# Crystals that contain germanium, calculated Fermi velocity and density of states near the Fermi level

Calculated values (LDA (VWN), FLEUR MaX-R8.1) of the Fermi velocity and density of states near the Fermi level for 10 crystals that contain germanium follow. Relaxation of the structures was done first, with r2SCAN. No calculation lies behind the mean atomic mass. The formula fixes it.

| crystal | mean Fermi velocity (×10⁵ m/s) | mean atomic mass (u) | DOS within 0.2 eV of the Fermi level (states/eV per atom) |
|---|---|---|---|
| GePb (wurtzite) | 4.910 | 139.91 | 0.189 |
| CuPd2Ge (Heusler) | 6.929 | 87.25 | 0.491 |
| Cu2AgGe (Heusler) | 9.729 | 76.90 | 0.235 |
| CdCo2Ge (Heusler) | 2.429 | 75.73 | 0.905 |
| MnCo2Ge (Heusler) | 4.782 | 61.36 | 0.341 |
| CrCo2Ge (Heusler) | 1.683 | 60.62 | 0.724 |
| TiCo2Ge (Heusler) | 1.918 | 59.59 | 0.805 |
| MgCu2Ge (Heusler) | 7.616 | 56.01 | 0.268 |
| SiGe (NiAs type) | 11.691 | 50.36 | 0.351 |
| V2GeC (R3m) | 3.018 | 46.63 | 0.674 |

Fermi velocity ranges from 1.683 ×10⁵ m/s for CrCo2Ge to 11.691 ×10⁵ m/s for SiGe. Where the Fermi velocity is higher, the density of states near the Fermi level is mostly lower. An exception: SiGe, with Fermi velocity 11.691 ×10⁵ m/s, has a density of states near the Fermi level of 0.351 states/eV per atom, while GePb, with Fermi velocity 4.910 ×10⁵ m/s, has 0.189 states/eV per atom. So SiGe has the higher Fermi velocity, but its density of states near the Fermi level is higher.